For 7 crystals that contain oxygen, formation energy, Young's modulus and density were computed at the PBEsol level using VASP 6.6.1 and are summarized in the table.

| crystal | formation energy (eV/atom) | Young's modulus (GPa) | density (g/cm³) |
|---|---|---|---|
| MgHgO2 (P3m1) | −1.4241 | 52.0 | 7.41 |
| NaSc2AgO4 (C2/m) | −2.5766 | 105.5 | 4.93 |
| MgSc4CdO8 (F-43m) | −3.1432 | 170.2 | 4.24 |
| Ti2AlCuO6 (R3) | −2.6733 | 216.9 | 4.82 |
| CaSi2O5 (C2/c) | −3.0065 | 185.0 | 3.62 |
| ZnSnBi2O6 (R3) | −1.4490 | 85.7 | 8.66 |
| LaNbGe2O8 (I-4m2) | −2.3346 | 169.3 | 5.53 |

The highest Young's modulus is found for Ti2AlCuO6, the lowest Young's modulus for MgHgO2. The data show a general trend of Young's modulus falling with increasing density. Ti2AlCuO6 deviates from this trend: its density (4.82 g/cm³) exceeds that of MgSc4CdO8 (4.24 g/cm³), yet its Young's modulus (216.9 GPa) is higher than that of MgSc4CdO8 (170.2 GPa).